## Data set of crystals that contain cadmium: band gap and entropy at 298 K

The table below gives band gap and entropy at 298 K for 9 crystals that contain cadmium, calculated with PBEsol using Quantum ESPRESSO. The mean atomic mass is included for reference. It follows from the formula and involves no calculation of the crystal.

| crystal | band gap (eV) | entropy at 298 K (J/(K·mol of atoms)) | mean atomic mass (u) |
|---|---|---|---|
| CdHgTeSe (Pmm2) | 0.000 | 48.9 | 130 |
| LaCd (CsCl type) | 0.000 | 52.6 | 126 |
| Cd4Te3Se (P-43m) | 0.476 | 46.5 | 114 |
| CdAg (CsCl type) | 0.000 | 46.8 | 110 |
| ZnCdTeSe (R3m) | 0.000 | 42.8 | 96 |
| ZnCdSe2 (P3m1) | 0.626 | 40.3 | 84 |
| CdPb3F8 (Pm-3m) | 4.106 | 34.9 | 74 |
| Zn3CdS4 (P-43m) | 1.715 | 31.1 | 55 |
| CdP4 (P2_1/c) | 0.164 | 28.6 | 47 |

As a rule, the entropy at 298 K is higher where the mean atomic mass is higher. This is a tendency, not a strict law. CdHgTeSe and LaCd are an example where the tendency fails: the mean atomic mass of CdHgTeSe is higher (130 u against 126 u), and still its entropy at 298 K, 48.9 J/(K·mol of atoms), is lower than the 52.6 J/(K·mol of atoms) found for LaCd. Of the crystals listed, LaCd has the highest entropy at 298 K (52.6 J/(K·mol of atoms)) and CdP4 the lowest (28.6 J/(K·mol of atoms)).